Density and volume per atom across crystals of three elements

What follows is a table of 11 crystals of three elements. The density and volume per atom in it were calculated at the SevenNet-0 level with SevenNet. Keep in mind that the mean atomic mass comes from the formula, not from the calculations.

```
crystal   structure  mean atomic mass (u)  density (g/cm³)  volume per atom (Å³)
MnPO4          Cmcm                 24.98              3.7                  11.3
Al2SbAs        Ima2                 62.66              3.9                  26.6
Ti3GeO8          Cm                 28.69              4.1                  11.6
In3SbAs2      I-4m2                102.68              5.4                  31.8
VInO4       P-42_1m                 38.29              5.4                  11.9
Ti2NO          R-3m                 31.43              5.4                   9.6
CaCu2Sn2       C2/m                 80.92              6.2                  21.6
ZrTiN2           C2                 41.78              6.3                  11.0
InNi3Sn3         Cm                 92.43              8.4                  18.3
Ta2Nb4C3       C2/m                 85.51             10.0                  14.2
Ta2CuIr      I4/mmm                154.42             16.4                  15.6
```

Mean atomic mass and density broadly move in the same direction in this set: a higher mean atomic mass tends to come with a higher density. For Al2SbAs and Ti2NO, the mean atomic mass is 62.66 u and 31.43 u, and the density is 3.9 g/cm³ and 5.4 g/cm³. Here the crystal with the higher mean atomic mass has the lower density, against the tendency. The atoms of Al2SbAs are heavier than those of Ti2NO, yet Al2SbAs is the less dense of the two. The reason is that they take up more room: 26.6 Å³ per atom against 9.6 Å³. If you take the 4 entries that contain oxygen, their density averages 4.7 g/cm³. For the others the average is 8.1 g/cm³. The density ranges from 3.7 g/cm³ for MnPO4 up to 16.4 g/cm³ for Ta2CuIr.